Collected here are 18 crystals that contain mercury together with their bulk modulus and Young's modulus, as calculated in VASP with PBE.

\begin{tabular}{lrrr}
\hline
crystal & structure & bulk modulus (GPa) & Young's modulus (GPa) \\
\hline
HgO & P3\_121 & 18 & 24.49 \\
ZnHg2TeS2 & Imm2 & 48 & 47.95 \\
ZnHg2Se3 & C2 & 15 & 22.95 \\
CdHg3SeS3 & Amm2 & 49 & 41.63 \\
ZnHg3Se4 & P-43m & 46 & 42.95 \\
CdHg3Te3S & Pmm2 & 37 & 34.91 \\
Mg2Hg2SeS3 & P3m1 & 50 & 44.73 \\
Zn4HgTe5 & Imm2 & 42 & 52.01 \\
Zn2CdHgS4 & P3m1 & 58 & 58.02 \\
CdHgS2 & P4/mmm & 70 & 65.27 \\
CdHgSeS & P3m1 & 47 & 39.72 \\
Cd3Hg2Te5 & R3m & 35 & 33.72 \\
Rb2CdHgF6 & Fm-3m & 52 & 46.19 \\
TiCo2Hg & Heusler & 170 & 129.48 \\
AuHg & NiAs type & 63 & 29.52 \\
ZnHg2Te2S & P3m1 & 39 & 20.74 \\
Zn2Hg2SeS3 & P3m1 & 56 & 54.64 \\
Hg4Te2SeS & P3m1 & 38 & 33.15 \\
\hline
\end{tabular}

Of the crystals in the table, TiCo2Hg has the highest bulk modulus, at 170 GPa, while ZnHg2Se3 has the lowest, at 15 GPa. Crystals with a higher bulk modulus tend to have a higher Young's modulus as well. AuHg and Zn4HgTe5 provide a counterexample. The bulk modulus of AuHg is higher (63 GPa against 42 GPa), but the Young's modulus of AuHg is lower (29.52 GPa against 52.01 GPa).